The volume per atom and density of crystals that contain selenium compared

For this exercise we take 17 crystals that contain selenium and tabulate their volume per atom and density, values that were calculated with PBE+D3(BJ) using VASP. The mean atomic mass in the table is not a result of the calculations but follows directly from the formula.

```
crystal	structure	volume per atom (Å³)	mean atomic mass (u)	density (g/cm³)
Bi3TeSe2	P-3m1	30.537	152.08	8.270
Bi3SbTe3Se3	Pm	30.391	136.84	7.477
Sb2As2Te5Se	R3m	28.305	111.03	6.514
BiAs3Te4Se2	R3m	26.721	110.21	6.849
HfTeSe	P-3m1	26.508	128.35	8.041
In2Se3	P-3m1	25.598	93.31	6.053
GaInSe3	R3m	25.429	84.29	5.504
Hf2Sn2TeSe4S3	Pm	25.102	94.51	6.252
BiSeS	C2/m	24.888	106.67	7.117
HfTiSe4	P-6m2	22.652	90.37	6.625
Pt3Sn2Se8S2	P-3m1	21.500	101.24	7.819
NbGaSe2S2	P2/m	21.006	64.12	5.068
GaCuSeS	P-6m2	20.183	61.08	5.025
Mo4Te3SeS4	P3m1	19.941	81.15	6.758
Nb4Se3S5	P3m1	19.631	64.07	5.420
NbVW2Se4S4	P-6m2	18.655	79.64	7.089
NbW3Se3S5	Cm	18.447	86.80	7.814
```

The volume per atom ranges from 18.447 Å³ for NbW3Se3S5 up to 30.537 Å³ for Bi3TeSe2. The mean atomic mass and the volume per atom tend to rise together: where the mean atomic mass is higher, the volume per atom is usually larger too.

One exception is Pt3Sn2Se8S2 compared with GaInSe3. Its mean atomic mass of 101.24 u exceeds the 84.29 u of GaInSe3, while its volume per atom of 21.500 Å³ is smaller than the 25.429 Å³ of GaInSe3. If we split the table, the 9 crystals that contain sulfur come to a mean volume per atom of 21.039 Å³, and the remaining ones to 27.018 Å³.